Calculated Drude plasma energy, maximum zone-centre phonon frequency without LO shift and formation energy of crystals of three elements

The table lists Drude plasma energy, maximum zone-centre phonon frequency without LO shift and formation energy for 12 crystals of three elements, calculated with PBEsol in the unnamed code.

```
crystal	structure	Drude plasma energy (eV)	max. phonon at Γ, no LO shift (cm⁻¹)	formation energy (eV/atom)
TiTaC	R3m	4.592	691	-0.64
La3ScN	Pm-3m	4.398	257	-0.53
TiMoC	P3m1	2.327	674	-0.52
Mo2Si3Ge	Amm2	2.345	409	-0.50
Ta2Si3Ge	P4mm	5.517	346	-0.44
LiZnGe	P6_3mc	6.754	322	-0.21
CaAl2Ga2	P-3m1	5.082	264	-0.18
InCuAu2	P4/mmm	8.409	162	-0.09
InCu4Sn	F-43m	6.215	285	0.00
Cu2AgRu	P4/mmm	5.534	241	0.33
Ag2PtIr	P4/mmm	6.498	192	0.34
NiAgIr2	P4/mmm	6.750	239	0.42
```

- Where the formation energy is higher, the Drude plasma energy is mostly higher as well.
- The tendency does not hold in every case. Compare Cu2AgRu and LiZnGe: the former has the higher formation energy (0.33 eV/atom against -0.21 eV/atom), but its Drude plasma energy is lower (5.534 eV against 6.754 eV).
- The comparison of Ag2PtIr with InCuAu2 is also not in line with the tendency: Ag2PtIr has the higher formation energy of the two (0.34 eV/atom for Ag2PtIr, -0.09 eV/atom for InCuAu2), and nevertheless its Drude plasma energy is lower (6.498 eV for Ag2PtIr, 8.409 eV for InCuAu2).
- Splitting the table into the 3 crystals that contain copper and the rest gives a mean Drude plasma energy of 6.719 eV for the first group and 4.918 eV for the second.
- TiMoC has the lowest Drude plasma energy in the table, at 2.327 eV. The highest Drude plasma energy, 8.409 eV, is found for InCuAu2.